Here are 8 crystals that contain tellurium. The columns show band gap, formation energy and mean nearest-neighbour distance. These are calculated values. The method is r2SCAN, and the program is VASP.

```json
[
  {"crystal": "HgPbTeS (R3m)", "band gap (eV)": 0.00, "formation energy (eV/atom)": -0.313, "mean nearest-neighbour distance (Å)": 2.744},
  {"crystal": "Cd2Pb2Te3Se (Pmmm)", "band gap (eV)": 0.00, "formation energy (eV/atom)": -0.462, "mean nearest-neighbour distance (Å)": 3.061},
  {"crystal": "GeBiSbTe4 (I-4m2)", "band gap (eV)": 0.00, "formation energy (eV/atom)": -0.017, "mean nearest-neighbour distance (Å)": 3.019},
  {"crystal": "GaAgTe2 (I4/mcm)", "band gap (eV)": 0.00, "formation energy (eV/atom)": -0.121, "mean nearest-neighbour distance (Å)": 2.811},
  {"crystal": "Ga4Te5Se (P1)", "band gap (eV)": 1.13, "formation energy (eV/atom)": -0.449, "mean nearest-neighbour distance (Å)": 2.541},
  {"crystal": "ZnGaInTe4 (I-4)", "band gap (eV)": 1.40, "formation energy (eV/atom)": -0.483, "mean nearest-neighbour distance (Å)": 2.675},
  {"crystal": "K2Te (antifluorite)", "band gap (eV)": 2.59, "formation energy (eV/atom)": -1.224, "mean nearest-neighbour distance (Å)": 3.545},
  {"crystal": "TeO2 (P4_12_12)", "band gap (eV)": 3.42, "formation energy (eV/atom)": -1.126, "mean nearest-neighbour distance (Å)": 1.885}
]
```

The top value of the formation energy belongs to GeBiSbTe4: -0.017 eV/atom. The bottom value belongs to K2Te: -1.224 eV/atom. There is an inverse trend here. Where the band gap is larger, the formation energy is mostly lower. Ga4Te5Se and Cd2Pb2Te3Se break this trend. Ga4Te5Se has the larger band gap of the two, 1.13 eV against 0.00 eV. Yet its formation energy is higher: -0.449 eV/atom against -0.462 eV/atom.